**Crystals of space group Pm, calculated mean nearest-neighbour distance, Debye temperature, Poisson's ratio and formation energy**

Calculations with MACE-MPA-0 in MACE gave mean nearest-neighbour distance, Debye temperature, Poisson's ratio and formation energy for 16 crystals of space group Pm, as tabulated below.

```
crystal	mean nearest-neighbour distance (Å)	elastic Debye temperature (K)	Poisson's ratio	formation energy (eV/atom)
Si5SnN8	1.759	700.4	0.288	-0.8548
Co2Ni2Si3Ge	2.291	503.1	0.299	-0.4543
ZrTiNb2O8	2.044	476.4	0.312	-2.9055
Co3PtSi3Ge	2.313	445.8	0.296	-0.4981
Co3PdSi2Ge2	2.317	432.1	0.308	-0.3834
ScAl2InCd2O8	2.002	401.2	0.370	-2.3718
CoPd2PtSi4	2.372	391.0	0.319	-0.5876
NiPd2PtSi4	2.390	382.7	0.316	-0.5600
Y2GaInN4	2.123	351.1	0.332	-0.8235
AlNiCu2Ag	2.582	322.6	0.341	0.0756
Hf3Ge3N8	1.921	316.8	0.308	-0.7469
Fe3Pt5	2.640	286.8	0.351	-0.1321
PdPt3Si2Ge2	2.483	280.8	0.348	-0.5669
Cu3AgPt2	2.628	280.1	0.350	-0.0584
MgZn3Se4	2.500	251.1	0.319	-0.8485
Al2AgAu	2.642	242.0	0.350	-0.2209
```

In most pairs of crystals, the one with the larger mean nearest-neighbour distance has the lower Debye temperature. Compare Co3PdSi2Ge2 and Hf3Ge3N8: Co3PdSi2Ge2 has the larger mean nearest-neighbour distance (2.317 Å, 1.921 Å), yet its Debye temperature of 432.1 K is higher than that of Hf3Ge3N8, 316.8 K. Mean Debye temperature is 448.0 K for the 7 crystals that contain silicon and 325.3 K for the rest. These calculations do not show whether all of these crystals can be made. Some exist only on paper.